The following table brings together 20 point defects in crystals that contain aluminium, with change in volume per atom and distance to the site's neighbours for each, as calculated with PET-OMAD-S in the program UPET.

| crystal | crystal structure | defect | change in volume (%) | mean distance to neighbours (Å) |
|---|---|---|---|---|
| ScAlN2 | R-3m | Si-doped, cell of 28 atoms | −1.1 | 1.99 |
| AlGaAsN | P3m1 | 25% Zn | −0.2 | 2.18 |
| HfNbAlC | P-3m1 | 12.5% Sc | 0.2 | 2.26 |
| AlInSbN | R3m | 14.3% Se | 5.1 | 2.41 |
| Al3GaAs2P2 | Pm | 25% Si | 0.4 | 2.41 |
| AlGaSbAs | R3m | Si-doped, cell of 28 atoms | −0.1 | 2.44 |
| Al3GaSb4 | P-4m2 | Si-doped, cell of 32 atoms | −1.5 | 2.44 |
| Al4CoNi3 | R-3m | Mn-doped, cell of 32 atoms | 0.3 | 2.47 |
| AlCo | CsCl type | 12.5% Ru | 2.4 | 2.48 |
| Al2GaInP4 | Pm | 25% Ge | 3.0 | 2.49 |
| AlGa3Sb2As2 | R3m | 25% Ge | 0.1 | 2.50 |
| Al2Ga3SbAs4 | R3m | 25% Se | 1.6 | 2.52 |
| TiAlRu2 | Heusler | 12.5% Nb | 1.0 | 2.61 |
| TiAlCu2 | Heusler | Ge-doped, cell of 32 atoms | −0.1 | 2.62 |
| Al3Ni2 | R-3m | 25% Cu | 1.4 | 2.63 |
| NbAlRu2 | Heusler | Cd-doped, cell of 32 atoms | 1.0 | 2.72 |
| Al3Cu | C2/m | Ge-doped, cell of 36 atoms | 0.4 | 2.77 |
| TiAl6Mo | P4/mmm | Sc-doped, −1.2% biaxial strain in the (001) plane, cell of 32 atoms | 0.7 | 2.80 |
| Ti3AlC | Pm-3m | Zn-doped, cell of 40 atoms | −0.2 | 2.92 |
| YAl3 | Cu3Au type | 12.5% Ca | 0.3 | 2.99 |

The change in volume per atom and the distance to the site's neighbours show no clear connection in this table. Of all the crystals listed, YAl3 with 12.5% Ca has the largest distance to the site's neighbours, namely 2.99 Å, and Si-doped ScAlN2 the smallest, namely 1.99 Å.